All values in the table below are results of calculations with MACE-MPA-0 in MACE. They give the elastic constant C11 and formation energy of 6 crystals of three elements.

| crystal | structure | C11 (GPa) | formation energy (eV/atom) |
|---|---|---|---|
| Zr5Bi3As | P6_3/mcm | 212 | -0.5859 |
| NbSiN2 | P3m1 | 403 | -0.7904 |
| MgTiO3 | cubic perovskite | 318 | -2.6479 |
| La2MgPb | P6_3/mmc | 51 | -0.1658 |
| Ti2MnFe | P4/mmm | 334 | -0.3615 |
| Cu2AgPt | I-4m2 | 150 | -0.0114 |

Of all crystals listed, NbSiN2 has the highest elastic constant C11 (403 GPa) and La2MgPb the lowest (51 GPa). The formation energy and the elastic constant C11 tend to move in opposite directions across the table. The tendency does not hold for NbSiN2 and MgTiO3. With a formation energy of -0.7904 eV/atom, NbSiN2 exceeds MgTiO3 (-2.6479 eV/atom), but the elastic constant C11 of NbSiN2, 403 GPa, is higher than that of MgTiO3, 318 GPa.